### Mean nearest-neighbour distance and Debye temperature across crystals of 5 elements

Here are the mean nearest-neighbour distance and Debye temperature of 11 crystals of 5 elements, as obtained from GFN1-xTB calculations with tblite. The mean atomic mass column needs no calculation, since it is fixed by the formula.

| crystal | structure | mean nearest-neighbour distance (Å) | elastic Debye temperature (K) | mean atomic mass (u) |
|---|---|---|---|---|
| Al3Ga2InAs3P3 | Cm | 2.3981 | 314.70 | 54.4 |
| AlGa4InAs5P | Cm | 2.4442 | 278.81 | 68.9 |
| Al3Ga2InAs3P3 | P1 | 2.4125 | 305.46 | 54.4 |
| Al2Ga2SbAs2P | Ama2 | 2.4307 | 282.26 | 62.0 |
| AlGa3In2As3P3 | P1 | 2.4257 | 292.15 | 65.3 |
| ScAlGa2In4N8 | C2 | 1.9963 | 332.71 | 48.9 |
| AlGa3InAs3P2 | Cm | 2.4274 | 302.64 | 63.8 |
| AlGa3SbAs2P | Cm | 2.4592 | 277.59 | 67.3 |
| Al6Ga4In2As3P9 | P1 | 2.4104 | 343.33 | 48.9 |
| AlGa2InAsP3 | Pm | 2.4192 | 327.80 | 56.1 |
| Al4GaInB2P8 | Pm | 2.2471 | 446.70 | 35.1 |

AlGa3SbAs2P sits at the low end with a Debye temperature of 277.59 K, and Al4GaInB2P8 at the high end with 446.70 K. The mean atomic mass and the Debye temperature tend to move in opposite directions in this table. AlGa2InAsP3 has a higher mean atomic mass than Al3Ga2InAs3P3 (P1) (56.1 u vs. 54.4 u), yet the Debye temperature of AlGa2InAsP3 is higher: 327.80 K vs. 305.46 K.

These results do not establish that all the crystals can be made, and some of them have only been described on paper.